## Calculated maximum gap near the Fermi level and maximum atomic spin moment for a set of point defects in crystals that contain platinum

The table below gives the maximum gap near the Fermi level and maximum atomic spin moment of 10 point defects in crystals that contain platinum, all calculated with r2SCAN in VASP 6.6.1.

| crystal | crystal structure | defect | max. gap near the Fermi level (eV) | max. spin moment of an atom (μB) |
|---|---|---|---|---|
| PtTe2 | – | 4.17% P, sheet | 0.363 | 0.198 |
| PtS | P4_2/mmc | Ge-doped, cell of 32 atoms | 0.239 | 0.213 |
| Cs2PtF6 | P-3m1 | 16.7% Sr | 2.419 | 0.224 |
| ZrPtSe2S2 | – | 12.5% I, sheet | 0.382 | 0.246 |
| PtSn3SeS7 | R3m | P-doped, cell of 48 atoms | 0.594 | 0.300 |
| K2PtCl4 | P4/mmm | Sb-doped, cell of 28 atoms | 1.184 | 0.341 |
| Cs2PtI6 | Fm-3m | I vacancy, cell of 35 atoms | 0.399 | 0.402 |
| Cs2PtCl3F3 | Fmm2 | Cl vacancy (site 2 of 2), cell of 35 atoms | 1.716 | 0.597 |
| K2PtC2 | P-3m1 | Co-doped, cell of 30 atoms | 0.903 | 1.524 |
| Ti2GaPt2Sb | I-42d | V-doped, cell of 24 atoms | 0.322 | 1.584 |

Cs2PtF6 with 16.7% Sr has the largest maximum gap near the Fermi level in the table (2.419 eV). The smallest maximum gap near the Fermi level belongs to Ge-doped PtS (0.239 eV). Across these crystals, the maximum gap near the Fermi level says little about the maximum atomic spin moment. The 3 crystals that contain caesium have a mean maximum gap near the Fermi level of 1.511 eV. For the others the mean is 0.570 eV.